## Calculated formation energy, maximum zone-centre phonon frequency without LO shift and minimum optical phonon frequency for crystals that contain aluminium

Entries: 9 crystals that contain aluminium. For each, formation energy, maximum zone-centre phonon frequency without LO shift and minimum optical phonon frequency as calculated with PET-MAD-S 1.6 (UPET 0.3.1).

| crystal | formation energy (eV/atom) | max. phonon at Γ, no LO shift (cm⁻¹) | min. optical phonon at Γ (cm⁻¹) |
|---|---|---|---|
| Y2Al2BN5 (R3m) | -1.01 | 1126.0 | -325.05 |
| AlRuWC (P-6m2) | 0.02 | 654.4 | 42.38 |
| AlAgTe2 (R-3m) | -0.30 | 278.5 | 59.96 |
| AlGa3SbP3 (Pmm2) | -0.45 | 430.6 | 65.63 |
| GaAlAs2 (R3m) | -0.53 | 361.8 | 68.57 |
| AlB2Sb3P6 (P31m) | 0.04 | 608.1 | 73.25 |
| Ta2NbAl12W (Pmmm) | -0.36 | 373.7 | 103.07 |
| Sc2AlInN4 (C2/m) | -1.39 | 688.9 | 167.78 |
| LiAl3 (Cu3Au type) | -0.08 | 395.4 | 203.85 |

AlB2Sb3P6 has the highest formation energy in the table, 0.04 eV/atom. Sc2AlInN4 has the lowest, -1.39 eV/atom. The table gives no clear link between formation energy and maximum zone-centre phonon frequency without LO shift. In the table below, a negative phonon frequency stands for an imaginary one. Where such a value appears, the structure is not stable as given.